### Computed density and volume per atom of crystals that contain zirconium

For this part of the report, 15 crystals that contain zirconium were calculated with PW91 in SIESTA 5.4.2, and their density and volume per atom are given in the table.

| crystal | density (g/cm³) | volume per atom (Å³) |
|---|---|---|
| ZrHfCN (P2_1/m) | 9.85 | 12.467 |
| ZrTaAlC3 (C2/m) | 8.08 | 11.474 |
| ZrHfO4 (Pc) | 8.04 | 11.488 |
| ZrN (NiAs type) | 7.15 | 12.226 |
| Zr4CN3 (P4/mmm) | 6.99 | 12.439 |
| ZrTiGe2 (Pmn2_1) | 6.61 | 17.848 |
| Zr2V (P-6m2) | 6.45 | 20.026 |
| Sr2ZrHfO6 (I4/m) | 6.37 | 14.112 |
| Zr4AlN3 (P6_3/mmc) | 6.26 | 14.377 |
| Sr3ZrHfSnO9 (Amm2) | 6.15 | 14.317 |
| Zr2HfTiSi8 (Amm2) | 5.38 | 16.301 |
| Sr2ZrTiO6 (P4/mbm) | 5.18 | 13.162 |
| Sr2ZrTiO6 (I4/m) | 5.17 | 13.189 |
| Rb2ZrF6 (P-3m1) | 3.94 | 17.599 |
| LiZr (P4/nmm) | 3.78 | 21.569 |

The highest density in the table was found for ZrHfCN, at 9.85 g/cm³, while the lowest density was that of LiZr, at 3.78 g/cm³. I found that a larger volume per atom usually went together with a lower density.

An exception to this was ZrTiGe2: its volume per atom (17.848 Å³) was larger than that of Sr2ZrTiO6 (P4/mbm) (13.162 Å³), but its density (6.61 g/cm³) was higher than that of Sr2ZrTiO6 (P4/mbm) (5.18 g/cm³). Although ZrTiGe2 had the larger volume per atom, it was denser than Sr2ZrTiO6 (P4/mbm) because its atoms were heavier on average, 71.09 u against 41.03 u. The 3 crystals that contain carbon had a mean density of 8.31 g/cm³, while the mean for the remaining crystals was 5.87 g/cm³.